Table of density, mean nearest-neighbour distance and density of states near the Fermi level for crystals of the Cu3Au type

Calculated values of the density, mean nearest-neighbour distance and density of states near the Fermi level for 12 crystals of the Cu3Au type are collected in the table. The calculations used MS2 in GPAW 26.7.0. One column is not a calculated result: the mean atomic mass, which is fixed by the formula.

```
crystal  mean atomic mass (u)  density (g/cm³)  mean nearest-neighbour distance (Å)  DOS within 0.2 eV of the Fermi level (states/eV per atom)
Cu3Pt                      96           13.034                                 2.59                                                      0.493
Fe3Ge                      60            8.458                                 2.55                                                      0.551
MnPt3                     160           18.221                                 2.74                                                      0.720
MnNi3                      58            8.712                                 2.50                                                      0.496
Zr3Cu                      84            7.143                                 3.03                                                      1.239
ZnPt3                     163           18.724                                 2.73                                                      0.820
Cu3Au                      97           12.546                                 2.63                                                      0.249
Pt3Sn                     176           18.332                                 2.82                                                      0.301
GaNi3                      61            9.260                                 2.50                                                      0.388
Mn3Ge                      59            8.138                                 2.58                                                      1.160
CuPt3                     162           19.109                                 2.71                                                      0.749
Cu3Pd                      74           10.100                                 2.58                                                      0.378
```

On the whole, the mean nearest-neighbour distance is larger where the mean atomic mass is higher. CuPt3 goes against this tendency. Its mean atomic mass is higher than that of Zr3Cu (162 u against 84 u), yet its mean nearest-neighbour distance, 2.71 Å, is smaller than the 3.03 Å of Zr3Cu. A second exception involves GaNi3 and Mn3Ge. GaNi3 has the higher mean atomic mass (61 u against 59 u), yet its mean nearest-neighbour distance of 2.50 Å is smaller than the 2.58 Å found for Mn3Ge.